Each row is one of 9 crystals that contain germanium, and the columns give the minimum direct gap, mean nearest-neighbour distance and density. The numbers are calculated, using PW91 as implemented in SIESTA 5.4.2.

```
crystal    structure  minimum direct gap (eV)  mean nearest-neighbour distance (Å)  density (g/cm³)
Si2GeSnO8         C2                     2.94                                1.694             3.50
SiGeO4         P-6m2                     3.45                                1.657             2.32
Zr2SiGeO8        I-4                     3.94                                1.812             5.45
HfGeO4         P-6m2                     4.24                                1.807             3.35
Si3GeO8          P-4                     5.01                                1.658             2.69
Si2GeSnO8         P1                     2.74                                1.712             3.49
Si2GeO6           C2                     4.43                                1.660             3.20
SiGe              Cm                     0.24                                2.420             3.74
HfGeO4         P-4m2                     0.74                                1.972             7.96
```

The mean nearest-neighbour distance and the density mostly go up together here. Where the mean nearest-neighbour distance is larger, the density is usually higher too. Not every pair fits. For HfGeO4 (P-6m2) the mean nearest-neighbour distance is 1.807 Å and for Si2GeSnO8 (C2) it is 1.694 Å, so HfGeO4 (P-6m2) is ahead there. Its density, however, is lower: 3.35 g/cm³ for HfGeO4 (P-6m2), 3.50 g/cm³ for Si2GeSnO8 (C2). If you scan the mean nearest-neighbour distance column, the top value belongs to SiGe with 2.420 Å and the bottom value to SiGeO4 with 1.657 Å.

These results say nothing about whether every crystal here can be made. Some are known only on paper.